# Crystals that contain chlorine: minimum direct gap, density and volume per atom

Here 7 crystals that contain chlorine are compared by their minimum direct gap, density and volume per atom, each value calculated with PBEsol as implemented in CP2K 2026.2. Keep in mind that some of these crystals exist only on paper, and calculations like these do not tell us whether all of them can be made.

<table>
<tr><th>crystal</th><th>structure</th><th>minimum direct gap (eV)</th><th>density (g/cm³)</th><th>volume per atom (Å³)</th></tr>
<tr><td>LiClO4</td><td>P4_2/nmc</td><td>4.859</td><td>2.1</td><td>13.96</td></tr>
<tr><td>Cs4NbGaCl12</td><td>R-3m</td><td>0.538</td><td>3.4</td><td>30.20</td></tr>
<tr><td>Rb2TeBr3Cl3</td><td>R3m</td><td>2.347</td><td>3.7</td><td>32.53</td></tr>
<tr><td>LaClO</td><td>P4/nmm</td><td>4.317</td><td>5.5</td><td>19.23</td></tr>
<tr><td>LaCl3</td><td>P6_3/m</td><td>4.408</td><td>3.9</td><td>26.03</td></tr>
<tr><td>Cs4TiGeCl12</td><td>R-3m</td><td>2.218</td><td>3.3</td><td>30.16</td></tr>
<tr><td>Pb2SbCl</td><td>P3m1</td><td>0.697</td><td>6.4</td><td>37.02</td></tr>
</table>

As a rule, though not without exceptions, a larger volume per atom goes with a smaller minimum direct gap in this table. Against the tendency, Rb2TeBr3Cl3 combines a larger volume per atom than Cs4NbGaCl12 (32.53 Å³ against 30.20 Å³) with a minimum direct gap that is larger (2.347 eV against 0.538 eV). At the top of the range stands LiClO4, with a minimum direct gap of 4.859 eV. At the bottom stands Cs4NbGaCl12, with 0.538 eV.